# Band gap, volume per atom and formation energy of crystals of space group Fm-3m that contain lanthanum

7 crystals of space group Fm-3m that contain lanthanum were calculated with vdW-DF-cx in SIESTA. The table gives their band gap, volume per atom and formation energy. The mean atomic mass is derived from the composition alone, not from the calculations.

| crystal | band gap (eV) | volume per atom (Å³) | formation energy (eV/atom) | mean atomic mass (u) |
|---|---|---|---|---|
| K3LaCl6 | 4.65 | 36.769 | -2.29 | 46.9 |
| K3LaBr6 | 3.93 | 42.394 | -2.07 | 73.6 |
| K3LaI6 | 3.35 | 51.924 | -1.77 | 101.8 |
| Li3La | 0.00 | 26.052 | 0.23 | 39.9 |
| LaMg3 | 0.00 | 26.062 | -0.12 | 53.0 |
| LaSc3 | 0.00 | 26.329 | 0.09 | 68.4 |
| LaAu3 | 0.00 | 21.687 | -0.65 | 182.5 |

The volume per atom ranges from 21.687 Å³ for LaAu3 to 51.924 Å³ for K3LaI6. As a rule, the entries with larger volumes per atom also show larger band gaps. Compare K3LaI6 with K3LaCl6: volume per atom 51.924 Å³ and 36.769 Å³, band gap 3.35 eV and 4.65 eV. Here the larger volume per atom comes with the smaller band gap. Down one group, with only one element changed, the volume per atom rises at each step: K3LaCl6 36.769 Å³, K3LaBr6 42.394 Å³, K3LaI6 51.924 Å³. The 3 crystals that contain potassium have a mean volume per atom of 43.696 Å³, the others one of 25.032 Å³.